**Exercise: gap between filled and empty levels, distance to the site's neighbours and change in volume per atom of rhenium-doped crystals**

This exercise uses calculated data for 6 rhenium-doped crystals. The table gives gap between filled and empty levels, distance to the site's neighbours and change in volume per atom, obtained with rVV10 in the unnamed plane-wave code.

| crystal | crystal structure | defect | gap between filled and empty levels (eV) | mean distance to neighbours (Å) | change in volume (%) |
|---|---|---|---|---|---|
| WMoTe2S2 | P-6m2 | Re-doped, −1.6% biaxial strain in the (0001) plane, cell of 24 atoms | 0.000 | 2.435 | -0.31 |
| HfS2 | CdI2 type | Re-doped, cell of 27 atoms | 0.392 | 2.483 | -1.62 |
| GeSe | Pnma | Re-doped, cell of 32 atoms | 0.000 | 2.539 | -3.06 |
| HfSe2 | CdI2 type | Re-doped, cell of 54 atoms | 0.174 | 2.625 | -0.80 |
| InSe | P-6m2 | Re-doped, cell of 32 atoms | 0.099 | 2.757 | -2.79 |
| Sb2Te3 | R-3m | Re-doped, cell of 35 atoms | 0.000 | 2.777 | -1.53 |

Does the distance to the site's neighbours follow the gap between filled and empty levels? For these crystals, no clear pattern emerges.